Listed in the table are the density of states near the Fermi level and volume per atom of 9 crystals that contain tin, computed with r2SCAN using the GPAW code. The mean atomic mass, by contrast, is not a result of the calculations. It can be found from the formula.

| crystal | structure | DOS within 0.2 eV of the Fermi level (states/eV per atom) | volume per atom (Å³) | mean atomic mass (u) |
|---|---|---|---|---|
| Ti3Sn | Cmcm | 0.9 | 17.8 | 65.58 |
| Zr2Ge2SnC | I-4m2 | 0.4 | 23.6 | 76.40 |
| Cu2SnSb | Cmmm | 0.4 | 18.8 | 91.89 |
| In2AgAu4Sn | Pmm2 | 0.3 | 20.7 | 155.51 |
| AlInSn4N2 | P-6m2 | 0.3 | 20.3 | 80.58 |
| YCu2Sn | Heusler | 0.3 | 17.9 | 83.68 |
| Cd3SnS4 | Pm-3m | 0.1 | 21.1 | 73.02 |
| Ge5Sn3 | Pmm2 | 0.0 | 27.2 | 89.91 |
| Ge9Sn | Imm2 | 0.0 | 24.0 | 77.24 |

At one end of the range is Ge5Sn3, whose volume per atom is largest in the table at 27.2 Å³, and at the other end is Ti3Sn, whose volume per atom is smallest, at 17.8 Å³. If you sort the table by volume per atom, you will find that a larger volume per atom generally means a lower density of states near the Fermi level.

One exception is worth pointing out: Zr2Ge2SnC has a larger volume per atom than AlInSn4N2 (23.6 Å³ against 20.3 Å³), but its density of states near the Fermi level is higher, 0.4 states/eV per atom compared with 0.3 states/eV per atom. The 3 crystals that contain germanium have a mean volume per atom of 24.9 Å³, while the rest average 19.4 Å³. Although the volume per atom is almost equal for Ti3Sn (17.8 Å³) and YCu2Sn (17.9 Å³), their density of states near the Fermi level differs clearly, 0.9 states/eV per atom against 0.3 states/eV per atom.